### Crystals that contain nitrogen, transverse speed of sound and band gap

The 6 crystals that contain nitrogen in the table are listed with their transverse speed of sound and band gap. These were obtained from calculations with AM05 in VASP. As a rule, AM05 underestimates band gaps relative to measurement.

| crystal | structure | transverse speed of sound (km/s) | band gap (eV) |
|---|---|---|---|
| Ti4C3N | Pm-3m | 6.34 | 0.000 |
| AlN | P6_3/mmc | 5.97 | 3.421 |
| HfPN3 | Amm2 | 3.39 | 0.806 |
| B3PN2 | Imm2 | 8.73 | 0.434 |
| TiN | rock salt | 6.00 | 0.000 |
| B3PN2 | I-4m2 | 8.73 | 1.093 |

For these crystals, the band gap gives no clear indication of the transverse speed of sound.